**Calculated Young's modulus, Debye temperature, Poisson's ratio and minimum optical phonon frequency of crystals that contain arsenic**

The table below lists 9 crystals that contain arsenic with their Young's modulus, Debye temperature, Poisson's ratio and minimum optical phonon frequency. All values were calculated with LDA in VASP 6.6.1.

| crystal | structure | Young's modulus (GPa) | elastic Debye temperature (K) | Poisson's ratio | min. optical phonon at Γ (cm⁻¹) |
|---|---|---|---|---|---|
| AlB3As2P2 | R3m | 230.02 | 668 | 0.203 | 90 |
| AlBAs2 | R3m | 151.93 | 474 | 0.232 | 86 |
| MgBe2As2 | P-3m1 | 125.48 | 462 | 0.253 | 98 |
| In2BAsP2 | Imm2 | 119.28 | 367 | 0.267 | 62 |
| Al3As2P | Imm2 | 109.05 | 426 | 0.273 | 94 |
| Be2CuAs2 | P-3m1 | 102.98 | 367 | 0.332 | 115 |
| Al6Sb2As3P | Pmm2 | 93.70 | 357 | 0.277 | 50 |
| Al2SbAs | P3m1 | 83.92 | 320 | 0.280 | 40 |
| Al2BiAs | P3m1 | 70.41 | 253 | 0.292 | 30 |

Crystals with a higher minimum optical phonon frequency tend to have a higher Debye temperature as well, though not in every case. An example that breaks the pattern: Be2CuAs2 (minimum optical phonon frequency 115 cm⁻¹, Debye temperature 367 K) and AlBAs2 (minimum optical phonon frequency 86 cm⁻¹, Debye temperature 474 K). Although the minimum optical phonon frequency of Be2CuAs2 is higher, its Debye temperature is lower.